Calculations with r2SCAN+rVV10 in the unnamed plane-wave code yielded the band gaps of 14 crystals that contain tungsten, which are listed below. These calculations were performed on structures relaxed earlier with rVV10. The mean atomic mass was obtained from the formula and not from the calculations.

| crystal | structure | band gap (eV) | mean atomic mass (u) |
|---|---|---|---|
| WMo3Te8 | P-6m2 | 0.822 | 124.4 |
| WMo3Te8 | Imm2 | 0.851 | 124.4 |
| Cr3WO12 | Pm | 1.325 | 33.2 |
| WMo3O12 | Pm | 1.703 | 41.5 |
| Re3WO12 | Pmm2 | 0.000 | 58.4 |
| PtWSe2S2 | C2/m | 0.000 | 100.2 |
| TaWTeSe3 | P3m1 | 0.000 | 121.6 |
| WTeS | P3m1 | 0.000 | 114.5 |
| WMo3Te6Se2 | Imm2 | 0.760 | 116.3 |
| TaWSe3S | P3m1 | 0.000 | 105.6 |
| WMoSn2S8 | Pmm2 | 0.000 | 64.5 |
| WMoTe4 | Pmmn | 0.890 | 131.7 |
| WMoO6 | Pmc2_1 | 1.710 | 47.0 |
| W2TeSe3 | P-3m1 | 0.792 | 122.0 |

Averaged over the 4 crystals that contain sulfur, the band gap is 0.000 eV, and over the others 0.885 eV. Within this set, the mean atomic mass does not vary in any consistent way with the band gap.